Calculated band gap, formation energy and volume per atom of crystals of space group P-3m1

We calculated the band gap, formation energy and volume per atom for 11 crystals of space group P-3m1 with r2SCAN+D3(BJ)-ATM in the unnamed code, and the results are listed below. The mean atomic mass only depends on which atoms are in the formula, so it is not part of the calculated results.

| crystal | band gap (eV) | mean atomic mass (u) | formation energy (eV/atom) | volume per atom (Å³) |
|---|---|---|---|---|
| Bi3Te2Se | 0.000 | 160 | −0.2524 | 33.36 |
| Bi3Te2O | 0.000 | 150 | −0.3081 | 28.23 |
| CuPd3Sn4 | 0.000 | 107 | −0.3897 | 19.48 |
| Nb3Mo3C2N4 | 0.000 | 54 | −0.5164 | 10.63 |
| Zr3Mo3C2N4 | 0.000 | 53 | −0.5235 | 11.57 |
| Hf3Mo3C2N4 | 0.000 | 75 | −0.5763 | 11.34 |
| Ti3Mo3C2N4 | 0.000 | 43 | −0.7345 | 10.09 |
| Hf2CN4 | 2.818 | 61 | −1.3392 | 12.22 |
| AlGaCu2O4 | 1.749 | 36 | −1.9038 | 10.32 |
| La2O3 | 4.229 | 65 | −3.7226 | 16.30 |
| LaYO3 | 4.428 | 55 | −3.7659 | 14.88 |

The highest formation energy belongs to Bi3Te2Se (−0.2524 eV/atom), and the lowest to LaYO3 (−3.7659 eV/atom). Crystals with a higher formation energy mostly have a smaller band gap. Hf2CN4 and AlGaCu2O4 go against this. With −1.3392 eV/atom, Hf2CN4 has the higher formation energy (for AlGaCu2O4 it is −1.9038 eV/atom), but the band gap of Hf2CN4, 2.818 eV, is larger than that of AlGaCu2O4, 1.749 eV. On average, the formation energy is −2.4251 eV/atom for the 4 crystals that contain oxygen and −0.6189 eV/atom for the remaining ones. Look at the series Ti3Mo3C2N4 −0.7345 eV/atom, Zr3Mo3C2N4 −0.5235 eV/atom, Hf3Mo3C2N4 −0.5763 eV/atom. Only one element is swapped, each time for the next one down its group, yet the formation energy does not move in one direction throughout.